## Results for crystals that contain tungsten: density and mean nearest-neighbour distance

This table gives the density and mean nearest-neighbour distance for 11 crystals that contain tungsten. The values come from calculations with r2SCAN, done in the unnamed code.

| crystal | density (g/cm³) | mean nearest-neighbour distance (Å) |
|---|---|---|
| V2RuWO10 (Pmn2_1) | 4.20 | 1.7520 |
| WMoO4 (Cmmm) | 8.68 | 1.9635 |
| CsLiWO4 (F-43m) | 4.28 | 2.0377 |
| Al2W2S7O (Imm2) | 4.92 | 2.1426 |
| Ti3Al2WC2 (P3m1) | 6.21 | 2.2799 |
| W3MoSe12 (P4) | 5.52 | 2.3473 |
| PdWSi (half-Heusler) | 10.50 | 2.5382 |
| V2FeW (Heusler) | 10.91 | 2.5653 |
| HfW2Si6 (C2/m) | 9.22 | 2.6174 |
| AlIrWMo (Pmmm) | 13.97 | 2.6292 |
| NbWSi4 (P4/mmm) | 7.70 | 2.6322 |

In most cases, a larger mean nearest-neighbour distance goes with a higher density. W3MoSe12 does not fit the pattern when set beside WMoO4. Its mean nearest-neighbour distance is larger (2.3473 Å against 1.9635 Å). Its density is lower (5.52 g/cm³ against 8.68 g/cm³).